# Computed minimum direct gaps for crystals with the antifluorite structure

Calculations with G0W0@LDA, run in ABINIT, supply the minimum direct gaps of the 12 crystals with the antifluorite structure in the table. All calculations start from structures that PBEsol had already relaxed. Unlike the other columns, the mean atomic mass needs no calculation, since the formula fixes it.

```json
[
  {"crystal": "Na2Te", "minimum direct gap (eV)": 3.366, "mean atomic mass (u)": 58},
  {"crystal": "Rb2Te", "minimum direct gap (eV)": 3.518, "mean atomic mass (u)": 100},
  {"crystal": "Rb2Se", "minimum direct gap (eV)": 3.551, "mean atomic mass (u)": 83},
  {"crystal": "K2Te", "minimum direct gap (eV)": 3.676, "mean atomic mass (u)": 69},
  {"crystal": "Rb2S", "minimum direct gap (eV)": 4.031, "mean atomic mass (u)": 68},
  {"crystal": "K2O", "minimum direct gap (eV)": 4.062, "mean atomic mass (u)": 31},
  {"crystal": "Na2O", "minimum direct gap (eV)": 4.068, "mean atomic mass (u)": 21},
  {"crystal": "Na2S", "minimum direct gap (eV)": 4.270, "mean atomic mass (u)": 26},
  {"crystal": "K2S", "minimum direct gap (eV)": 4.318, "mean atomic mass (u)": 37},
  {"crystal": "Li2Se", "minimum direct gap (eV)": 4.992, "mean atomic mass (u)": 31},
  {"crystal": "Be2C", "minimum direct gap (eV)": 5.418, "mean atomic mass (u)": 10},
  {"crystal": "Li2O", "minimum direct gap (eV)": 8.201, "mean atomic mass (u)": 10}
]
```

The minimum direct gap and the mean atomic mass mostly move in opposite directions in this table. One exception involves Li2Se and Na2O. Although Li2Se has the larger minimum direct gap, with 4.992 eV against 4.068 eV, its mean atomic mass of 31 u is higher than that of Na2O, 21 u.

A further exception involves Rb2Se and Na2Te. The minimum direct gap of Rb2Se is larger than that of Na2Te (3.551 eV versus 3.366 eV), but the mean atomic mass of Rb2Se, at 83 u, is higher than the 58 u of Na2Te. With almost equal minimum direct gap (4.031 eV for Rb2S, 4.062 eV for K2O), the two crystals still reach quite different values of mean atomic mass, 68 u and 31 u.